11 crystals that contain oxygen with their band gaps, calculated with PBEsol in Elk. Mean atomic mass comes from the formula alone.

```
crystal         structure  mean atomic mass (u)  band gap (eV)
NaLiO              P4/nmm                 15.31          3.356
CuO           zinc blende                 39.77          0.000
RuO2               rutile                 44.36          0.000
TaAlO4               Cmmm                 45.32          1.849
SrZrO3                R3m                 45.37          3.459
Cu3AgO2              R-3m                 55.08          0.690
ScBiO3               P3m1                 60.39          1.352
LaTaO4               Cmmm                 63.98          2.343
PbZrO3               P4mm                 69.28          2.125
SnPbO3   cubic perovskite                 74.78          1.355
CuBi2O4            I4/mmm                 77.93          0.000
```

Between mean atomic mass and band gap there is no clear trend in these data.